Volume per atom and density in a set of crystals of the CsCl type that contain barium

We calculated the volume per atom and density of 10 crystals of the CsCl type that contain barium with PBEsol, using VASP, and the results are collected in the table. The mean atomic mass comes straight from the formula and is not an outcome of the calculations.

| crystal | volume per atom (Å³) | density (g/cm³) | mean atomic mass (u) |
|---|---|---|---|
| BaSe | 30.0 | 5.994 | 108.15 |
| BaZn | 31.7 | 5.304 | 101.36 |
| BaHg | 34.2 | 8.241 | 168.96 |
| BaCd | 35.7 | 5.816 | 124.87 |
| BaIn | 36.9 | 5.673 | 126.08 |
| BaLi | 40.5 | 2.955 | 72.14 |
| BaCa | 49.5 | 2.976 | 88.70 |
| BaSr | 55.0 | 3.396 | 112.48 |
| KBa | 65.1 | 2.251 | 88.21 |
| CsBa | 75.8 | 2.960 | 135.12 |

No crystal in the table exceeds CsBa in volume per atom, which reaches 75.8 Å³ there, and none falls below BaSe, at 30.0 Å³. If we compare the volume per atom with the density, the one generally rises as the other falls, though not in every case.

BaCd does not fit this tendency: its volume per atom is larger than that of BaZn (35.7 Å³ against 31.7 Å³), yet its density is higher (5.816 g/cm³ against 5.304 g/cm³). The density of BaCd exceeds that of BaZn even though its atoms take up more room. This is explained entirely by the mean atomic mass, which is 124.87 u for BaCd and 101.36 u for BaZn, since density is that mass over the volume per atom. With one element exchanged for its heavier group partner each time, the volume per atom changes without a consistent direction: BaZn 31.7 Å³, BaCd 35.7 Å³, BaHg 34.2 Å³.